**Table of change in volume per atom, maximum gap near the Fermi level and distance to the site's neighbours for point defects in crystals that contain antimony**

For 9 point defects in crystals that contain antimony, we worked out the change in volume per atom, maximum gap near the Fermi level and distance to the site's neighbours. The method was PBE+D3(BJ), and the program was the unnamed code. The table shows the values.

| crystal | crystal structure | defect | change in volume (%) | max. gap near the Fermi level (eV) | mean distance to neighbours (Å) |
|---|---|---|---|---|---|
| BiSb3Te3S3 | R3m | Ge-doped, cell of 30 atoms | −1.64 | 0.6 | 2.6388 |
| SbI3Cl8 | P-1 | O-doped, cell of 36 atoms | −1.47 | 0.5 | 1.8466 |
| SbI3 | R-3 | Pb-doped, −0.5% biaxial strain in the (0001) plane, cell of 32 atoms | −0.10 | 2.1 | 3.1641 |
| ScSbTeSe2 | R3m | As-doped, cell of 35 atoms | −2.00 | 0.4 | 2.6336 |
| Sb2Te3 | R-3m | Mg-doped, cell of 35 atoms | −0.93 | 0.3 | 2.9697 |
| Sb4Te3Se3 | Pm | Si-doped, cell of 40 atoms | −1.42 | 0.2 | 2.8289 |
| BiSbSe3 | R3m | 25% Cd, −0.5% biaxial strain in the (0001) plane | −1.72 | 0.4 | 2.8736 |
| Sb2S3 | R-3m | 12.5% Pb, −0.5% biaxial strain in the (0001) plane | −0.60 | 0.3 | 2.8810 |
| Sb2TeSeS | P2/m | 6.25% Hg | −0.38 | 0.5 | 3.1164 |

Looking at the change in volume per atom and the maximum gap near the Fermi level together, we find no clear relation between them. Pb-doped SbI3 has the largest maximum gap near the Fermi level in the table, at 2.1 eV. Si-doped Sb4Te3Se3 has the smallest maximum gap near the Fermi level, at 0.2 eV.